Results for crystals that contain scandium, mean nearest-neighbour distance, density and formation energy

With PET-MAD-S 1.6 in UPET, the mean nearest-neighbour distance, density and formation energy were calculated for 16 crystals that contain scandium. The results are listed in the table.

| crystal | structure | mean nearest-neighbour distance (Å) | density (g/cm³) | formation energy (eV/atom) |
|---|---|---|---|---|
| ScAl6InN8 | Cm | 1.9109 | 3.912 | −1.412 |
| Y2Sc2BN5 | I4/mmm | 1.9387 | 4.660 | −1.375 |
| Sc2AlIn3N6 | P31m | 2.0271 | 5.303 | −0.943 |
| ScInN2 | P-4m2 | 2.1249 | 5.159 | −0.982 |
| Sc2AlInN4 | I-4m2 | 2.1295 | 5.443 | −1.345 |
| Y2Sc4AlGaN8 | P1 | 2.1341 | 5.017 | −1.719 |
| Sc2GaIn3N6 | Cm | 2.1995 | 7.000 | −0.692 |
| Sc3AlN4 | Pm-3m | 2.2005 | 4.244 | −1.926 |
| YSc2InN4 | P2/m | 2.2889 | 5.803 | −1.570 |
| Y2ScIn3N6 | C2 | 2.3063 | 6.907 | −0.997 |
| ScCuSeS | Pmm2 | 2.3786 | 4.064 | −1.260 |
| NaY2ScS4 | C2/m | 2.6922 | 3.792 | −2.169 |
| ScAgGe | P-62m | 2.7030 | 6.805 | −0.608 |
| YScTa2Ga4As4 | C222 | 2.7167 | 8.396 | −0.433 |
| ScInGe | half-Heusler | 2.8699 | 5.302 | 0.124 |
| ScPb2PTe6 | Fm-3m | 2.9019 | 6.449 | −0.002 |

When the crystals are compared, a higher density is usually matched by a higher formation energy. Against this tendency, the formation energy of Y2ScIn3N6 (−0.997 eV/atom) is lower than that of ScInGe (0.124 eV/atom), although Y2ScIn3N6 has a higher density (6.907 g/cm³ against 5.302 g/cm³). A close pair in density is formed by Sc2AlIn3N6 and ScInGe, with 5.303 g/cm³ and 5.302 g/cm³. In formation energy they are clearly apart: −0.943 eV/atom and 0.124 eV/atom.